Calculations with revTPSS, performed in VASP, provide the ionisation energy and minimum direct gap of the 7 films that contain nitrogen shown below. For the relaxation of the structures, which was done first, r2SCAN was used.

```
crystal         crystal structure    film  ionisation energy (eV)  minimum direct gap (eV)
AlN(10-10)               wurtzite  10.8 Å                    5.61                     2.89
NaTaN2(11-20)                R-3m   9.3 Å                    3.77                     1.62
NaNO2(110)                   Imm2  15.2 Å                    5.73                     2.73
Si3As3N(0001)              P6_3/m   9.6 Å                    5.26                     1.39
Sc3AlInN5(010)               Imm2   6.7 Å                    3.88                     0.96
YScInN3(110)                 I4mm   9.4 Å                    3.62                     0.94
CsCSN(100)                   Pnma   4.0 Å                    5.88                     4.56
```

At 4.56 eV, CsCSN(100) has the largest minimum direct gap in the table, and YScInN3(110), at 0.94 eV, has the smallest. In most cases, a crystal with a higher ionisation energy than another also has the larger minimum direct gap of the two. Compared with AlN(10-10), NaNO2(110) has a higher ionisation energy (5.73 eV versus 5.61 eV) but a smaller minimum direct gap (2.73 eV versus 2.89 eV), contrary to the general pattern.